# The densities of states near the Fermi level of crystals of space group Pm

This table holds calculated values, not measured ones: the densities of states near the Fermi level of 14 crystals of space group Pm, obtained with LDA in GPAW. The crystal structures used here had already been relaxed with PBE+D3(BJ). The mean atomic mass is not a result of the calculations. It follows from the formula.

| crystal | mean atomic mass (u) | DOS within 0.2 eV of the Fermi level (states/eV per atom) |
|---|---|---|
| GaSbTeSe2 | 95.41 | 0.319 |
| Hf2P3I3 | 103.83 | 0.190 |
| ZrSnSe2S2 | 72.00 | 0.202 |
| TiVTe2Se2 | 85.33 | 0.682 |
| HfSnTe2Se2 | 118.39 | 0.288 |
| TaMoSe2S2 | 83.16 | 0.542 |
| TiSnSe2S2 | 64.77 | 0.244 |
| LuNbSe6 | 92.71 | 0.250 |
| TaPtTe2Se2 | 131.53 | 0.589 |
| TaPtAs2Br2 | 114.28 | 0.367 |
| ZrHfTe2Se2 | 113.81 | 0.230 |
| TiSnSeS3 | 56.95 | 0.257 |
| ZrHfSe6 | 92.94 | 0.160 |
| NbWS4 | 67.50 | 0.447 |

There is no clear tendency linking the densities of states near the Fermi level and the mean atomic masses of these crystals. Averaged over the 3 crystals that contain tantalum, the density of states near the Fermi level is 0.499 states/eV per atom, compared with 0.297 states/eV per atom for the remaining crystals.